### A comparison of degree of spin polarisation near the Fermi level, net spin moment per atom and density of states near the Fermi level among crystals of two elements

Using RPBE calculations run in SIESTA, the degree of spin polarisation near the Fermi level, net spin moment per atom and density of states near the Fermi level were determined for 9 crystals of two elements. The results are shown below.

<table>
<tr><th>crystal</th><th>degree of spin polarisation (%)</th><th>net moment per atom (μB)</th><th>DOS within 0.2 eV of the Fermi level (states/eV per atom)</th></tr>
<tr><td>FePt (CsCl type)</td><td>79.7</td><td>1.757</td><td>1.37</td></tr>
<tr><td>Co3Cu (Cmmm)</td><td>73.1</td><td>1.293</td><td>1.20</td></tr>
<tr><td>VO (rock salt)</td><td>72.7</td><td>1.290</td><td>1.02</td></tr>
<tr><td>LaCo5 (P6/mmm)</td><td>80.2</td><td>1.196</td><td>1.64</td></tr>
<tr><td>CoF3 (R-3c)</td><td>81.4</td><td>0.973</td><td>1.09</td></tr>
<tr><td>CrAu4 (I4/m)</td><td>20.2</td><td>0.816</td><td>0.42</td></tr>
<tr><td>AgRu (WC type)</td><td>0.3</td><td>0.606</td><td>1.02</td></tr>
<tr><td>VO2 (P4_2/mnm)</td><td>99.9</td><td>0.333</td><td>0.53</td></tr>
<tr><td>LaNi5 (P6/mmm)</td><td>46.5</td><td>0.251</td><td>0.99</td></tr>
</table>

The density of states near the Fermi level and the net spin moment per atom broadly rise together. Where the density of states near the Fermi level is higher, the net spin moment per atom is usually larger too. A counterexample is provided by LaCo5, whose density of states near the Fermi level of 1.64 states/eV per atom is higher than the 1.20 states/eV per atom of Co3Cu, while its net spin moment per atom of 1.196 μB is smaller than that of Co3Cu, which is 1.293 μB. LaNi5 and CrAu4 also go against the tendency. Although the density of states near the Fermi level of LaNi5 is higher (0.99 states/eV per atom compared with 0.42 states/eV per atom for CrAu4), its net spin moment per atom of 0.251 μB is smaller than the 0.816 μB found for CrAu4. The 3 crystals that contain cobalt have a mean density of states near the Fermi level of 1.31 states/eV per atom, while the mean for the remaining crystals is 0.89 states/eV per atom.